This table holds bulk modulus, Young's modulus and formation energy of 14 crystals that contain indium, all worked out by calculation in SevenNet 0.13.0 with SevenNet-0+D3(BJ).

| crystal | bulk modulus (GPa) | Young's modulus (GPa) | formation energy (eV/atom) |
|---|---|---|---|
| In3Se2S (Cm) | 35 | 35.30 | -0.532 |
| AlInCu2O4 (C2/m) | 146 | 123.99 | -1.595 |
| In2CuAgS4 (Ama2) | 58 | 32.04 | -0.470 |
| Al2InAs2P (Cm) | 73 | 75.57 | -0.386 |
| Y3Al2In3N8 (Cm) | 166 | 173.26 | -0.893 |
| AlInCu2O4 (Imm2) | 148 | 118.71 | -1.590 |
| Ga7InSe7S (P3m1) | 32 | 41.59 | -0.579 |
| InTe (R3m) | 23 | 19.67 | -0.276 |
| AlInO3 (R3c) | 170 | 222.81 | -2.348 |
| AlIn3O6 (R3) | 166 | 175.16 | -1.993 |
| Sc3AlIn2N6 (C2/m) | 205 | 242.32 | -1.197 |
| In4SiGe3O14 (R-3m) | 213 | 217.86 | -1.874 |
| Y3ScAl4In4N12 (P3m1) | 178 | 193.13 | -0.922 |
| GaIn3Se4 (Cm) | 32 | 33.92 | -0.510 |

InTe has the highest formation energy in the table, at -0.276 eV/atom, and AlInO3 the lowest, at -2.348 eV/atom. On the whole, the formation energy is lower where the Young's modulus is higher.

Not every pair follows the tendency. Sc3AlIn2N6 has a higher Young's modulus than AlIn3O6 (242.32 GPa and 175.16 GPa), but its formation energy is higher (-1.197 eV/atom and -1.993 eV/atom). A further exception is Y3ScAl4In4N12 against AlInCu2O4 (C2/m). Its Young's modulus is higher, 193.13 GPa to 123.99 GPa, but its formation energy, -0.922 eV/atom, is higher than the -1.595 eV/atom of AlInCu2O4 (C2/m). The 5 crystals that contain oxygen have a mean formation energy of -1.880 eV/atom. The others average -0.641 eV/atom.